The table lists volume per atom, Poisson's ratio, Debye temperature and formation energy for 8 crystals of four elements. All values were calculated with SevenNet-l3i5 in SevenNet 0.13.0.

```
crystal	volume per atom (Å³)	Poisson's ratio	elastic Debye temperature (K)	formation energy (eV/atom)
Eu3In2O5F2 (I4/mmm)	15.9	0.3566	292.6	-2.44
Mg4Te2SeS (P4/mmm)	23.2	0.2702	299.3	-0.98
CsAlSiO4 (Pnc2)	17.1	0.2733	376.3	-2.71
CsAlSiO4 (P6_3)	16.6	0.2316	451.8	-2.78
HfTiN2O (Cc)	11.7	0.3215	485.1	-2.07
NaLi3B4O8 (P1)	10.9	0.2984	511.8	-2.34
Ba3Zr2Nb2O12 (R-3m)	15.1	0.2610	537.6	-2.98
YAl2GaO6 (R3)	10.4	0.2999	612.2	-2.78
```

- The highest Debye temperature in the table belongs to YAl2GaO6. The lowest belongs to Eu3In2O5F2.
- Sort the crystals by volume per atom. The Debye temperature then mostly falls along the list. So a larger volume per atom tends to go with a lower Debye temperature.
- The tendency does not hold for CsAlSiO4 (Pnc2) and Eu3In2O5F2. The volume per atom is 17.1 Å³ for CsAlSiO4 (Pnc2) and 15.9 Å³ for Eu3In2O5F2. The Debye temperature is 376.3 K for CsAlSiO4 (Pnc2) and 292.6 K for Eu3In2O5F2, so higher for CsAlSiO4 (Pnc2).